Calculated minimum direct gap and surface energy of films that contain sulfur

The table lists the calculated minimum direct gap and surface energy of 14 films that contain sulfur. All values were obtained with LDA in CP2K 2026.2.

| crystal | crystal structure | film | minimum direct gap (eV) | surface energy (J/m²) |
|---|---|---|---|---|
| LaSO(110) | Cmce | 8.1 Å | 2.0 | 1.20 |
| CdBiS2Cl(001) | Pnma | 12.5 Å | 0.9 | 0.58 |
| Pb4SeS3(10-10) | R-3m | 6.1 Å | 0.4 | 0.57 |
| CdZnS2(11-20) | R3m | 9.8 Å | 1.9 | 0.49 |
| BiSbTe2S(010) | Pm | 10.5 Å | 0.5 | 0.48 |
| HgSO4(100) | Pmn2_1 | 16.4 Å | 1.9 | 0.48 |
| Ge3TeSeS(010) | Cm | 9.9 Å | 0.8 | 0.47 |
| Ge2TeS(010) | Cm | 10.0 Å | 0.7 | 0.47 |
| Zn3Cd2Se2S3(11-20) | R3m | 7.9 Å | 2.0 | 0.44 |
| ZnCd4Se2S3(100) | Imm2 | 4.1 Å | 2.1 | 0.42 |
| PbS(001) | rock salt | 8.8 Å | 0.8 | 0.40 |
| CdPbSeS(11-20) | R3m | 8.0 Å | 1.8 | 0.39 |
| GaInSeS(100) | Pmn2_1 | 3.9 Å | 1.3 | 0.33 |
| Hg2TeS(11-20) | R3m | 4.4 Å | 1.4 | 0.20 |

In this set, the minimum direct gap does not follow the surface energy in any clear way.